Below are lattice parameter a, Poisson's ratio and Young's modulus for 6 crystals of space group Fm-3m that contain magnesium. Every value comes from PBEsol calculations done in SIESTA 5.4.2.

| crystal | a (Å) | Poisson's ratio | Young's modulus (GPa) |
|---|---|---|---|
| Li3Mg | 6.839 | 0.3391 | 19.0 |
| LiMg3 | 6.975 | 0.2376 | 53.2 |
| LaMg3 | 7.426 | 0.2104 | 67.2 |
| K2MgZnF6 | 8.067 | 0.2598 | 111.1 |
| Cs2MgZnF6 | 8.395 | 0.2583 | 107.9 |
| Mg6SiTe2C | 9.492 | 0.2569 | 79.4 |

Mg6SiTe2C has the largest lattice parameter a of the set, 9.492 Å, while the smallest lattice parameter a is that of Li3Mg, 6.839 Å. There is a general tendency for a larger lattice parameter a to come with a higher Young's modulus. An exception is Mg6SiTe2C against K2MgZnF6. Its lattice parameter a is larger (9.492 Å against 8.067 Å), yet its Young's modulus is lower (79.4 GPa against 111.1 GPa).

Not all of these crystals are known to be makeable, and calculations like these cannot tell. Some are paper crystals only.